For 8 germanium-doped crystals, I calculated the change in volume per atom, maximum gap near the Fermi level, substitution energy and distance to the site's neighbours with PBE in CP2K 2026.2, and the results are in the table below.

| crystal | crystal structure | defect | change in volume (%) | max. gap near the Fermi level (eV) | substitution energy (eV) | mean distance to neighbours (Å) |
|---|---|---|---|---|---|---|
| Si5Sn | Fmm2 | Ge-doped, cell of 36 atoms | 0.4 | 0.28 | 0.0 | 2.450 |
| AlInCdO4 | R3m | Ge-doped, cell of 28 atoms | 2.0 | 0.67 | 4.0 | 1.920 |
| SnSiO4 | P2_1 | Ge-doped, cell of 36 atoms | −2.2 | 3.08 | −1.0 | 1.757 |
| Na3AsS4 | I-43m | Ge-doped, cell of 32 atoms | −0.6 | 1.38 | 0.0 | 2.245 |
| Al2Ga2SiO8 | C2/m | Ge-doped, cell of 26 atoms | 1.6 | 2.19 | 2.8 | 1.922 |
| Al2SbP | R3m | Ge-doped, cell of 28 atoms | −1.9 | 0.30 | 0.5 | 2.458 |
| Al3SbAs2 | I-4m2 | Ge-doped, cell of 30 atoms | −1.4 | 1.07 | 0.9 | 2.489 |
| Al2PN | P3m1 | Ge-doped, cell of 36 atoms | 1.8 | 0.31 | 2.2 | 2.455 |

Looking at change in volume per atom, Ge-doped AlInCdO4 comes out highest at 2.0 % and Ge-doped SnSiO4 lowest at −2.2 %. Where the change in volume per atom is larger, the substitution energy tends to be higher too. Compare Ge-doped Si5Sn with Ge-doped Al3SbAs2. The change in volume per atom of Ge-doped Si5Sn is larger (0.4 % against −1.4 %), and still its substitution energy of 0.0 eV is lower than that of Ge-doped Al3SbAs2, which is 0.9 eV. The defects are neutral, and their energies are for atoms exchanged with the pure elements.